Worked example: density and mean nearest-neighbour distance of crystals of space group Pmm2

This table gives calculated values of density and mean nearest-neighbour distance for 9 crystals of space group Pmm2. The calculations were done with PBEsol in VASP 6.6.1. Bear in mind that the mean atomic mass needs no calculation of this kind, since it comes straight from the formula.

| crystal | mean atomic mass (u) | density (g/cm³) | mean nearest-neighbour distance (Å) |
|---|---|---|---|
| Ti2SiC | 34 | 4.25 | 2.261 |
| Ti2NbVPdSi3 | 54 | 6.33 | 2.573 |
| GaBSbN | 54 | 5.36 | 1.905 |
| Al4NiIrRu2 | 70 | 9.02 | 2.525 |
| Nb3Al2Mo3 | 78 | 8.11 | 2.573 |
| Cu3TeSe | 79 | 7.56 | 2.482 |
| AlIn5Sb2As4 | 95 | 5.40 | 2.610 |
| NbW3Si3Ge | 100 | 11.11 | 2.607 |
| CdHgTeS | 118 | 6.64 | 2.627 |

The mean atomic mass and the mean nearest-neighbour distance tend to rise together in this table, although not without exception. Compare Cu3TeSe with Ti2NbVPdSi3. Although Cu3TeSe has the higher mean atomic mass of the two (79 u and 54 u), its mean nearest-neighbour distance of 2.482 Å is smaller than the 2.573 Å of Ti2NbVPdSi3. Of the crystals in the table, CdHgTeS has the largest mean nearest-neighbour distance, at 2.627 Å, and GaBSbN has the smallest, at 1.905 Å. These results do not show whether each crystal can be made in practice, and some of them are known only on paper.